Each of the 13 point defects in crystals that contain calcium in the table was calculated with r2SCAN in VASP, and the columns give the distance to the site's neighbours and change in volume per atom that came out.

```
crystal	crystal structure	defect	mean distance to neighbours (Å)	change in volume (%)
CaCd2C3N6	C2/m	5.56% O	1.2173	1.9
CaN2	I4/mmm	P-doped, cell of 24 atoms	1.5945	4.7
K2CaC2O6	R-3m	25% Al	1.6702	6.1
CaZrO3	cubic perovskite	25% Nb	2.0011	-2.1
CaTe2	Pa-3	P-doped, cell of 24 atoms	2.4416	-1.6
Na3CaYSe4	P-43m	Lu-doped, cell of 36 atoms	2.7241	-0.5
Ca2Y2As2C	P-6m2	12.5% Se	3.0076	0.1
Ca2AsI	P3m1	25% Sn	3.0922	3.3
CaLiP	P-62m	In-doped, cell of 27 atoms	3.1061	2.8
Ca5P8	C2/m	K-doped, cell of 26 atoms	3.1854	2.0
CaLaCd2	Heusler	25% Sc	3.1959	-2.4
Ca4As2O	I4/mmm	25% Sn	3.2604	4.7
CaAuAs	P6_3/mmc	25% La	3.2904	1.9
```

Knowing the change in volume per atom of a crystal in this table tells you little about its distance to the site's neighbours. For the 3 crystals that contain carbon, the distance to the site's neighbours averages 1.9650 Å, compared with 2.7892 Å for all the others. Among these crystals, CaCd2C3N6 with 5.56% O has the smallest distance to the site's neighbours, 1.2173 Å, while CaAuAs with 25% La has the largest distance to the site's neighbours, 3.2904 Å.